## Calculated substitution energy, distance to the site's neighbours and change in volume per atom of gallium-doped crystals

Calculations with rVV10 in the unnamed code provided the substitution energy, distance to the site's neighbours and change in volume per atom of 10 gallium-doped crystals, which are presented in the following table.

| crystal | crystal structure | defect | substitution energy (eV) | mean distance to neighbours (Å) | change in volume (%) |
|---|---|---|---|---|---|
| SnSb2Te4 | R-3m | Ga-doped, cell of 28 atoms | 0.231 | 3.1398 | -1.64 |
| PbO | Pbcm | Ga-doped, cell of 32 atoms | 0.392 | 2.0980 | -1.22 |
| Sb2Te3 | R-3m | Ga-doped, cell of 35 atoms | 0.084 | 3.0408 | -1.11 |
| HgSnTeSe | Pm | Ga-doped, −1.6% biaxial strain in the (100) plane, cell of 32 atoms | -0.499 | 2.9926 | -0.78 |
| MgGe2Br6 | P-3m1 | Ga-doped, cell of 36 atoms | 0.235 | 2.8206 | -0.34 |
| GeSb2Te3S | R3m | Ga-doped, cell of 28 atoms | -0.048 | 2.8234 | -0.29 |
| InSe | R3m | Ga-doped, cell of 28 atoms | 2.451 | 2.7211 | -0.18 |
| TiTe2 | CdI2 type | Ga-doped, cell of 27 atoms | 2.047 | 2.8800 | 1.25 |
| MoS2 | P6_3/mmc | Ga-doped, cell of 24 atoms | 4.491 | 2.4830 | 1.72 |
| CuSn3O4 | P4mm | Ga-doped, cell of 32 atoms | -1.428 | 1.9530 | 3.07 |

With a substitution energy of 4.491 eV, Ga-doped MoS2 stands at the top of the set. Ga-doped CuSn3O4 stands at the bottom, with -1.428 eV. No clear relation between distance to the site's neighbours and substitution energy is apparent in this table.

Only neutral defects are considered, and the energies refer to exchange of atoms with the pure elements.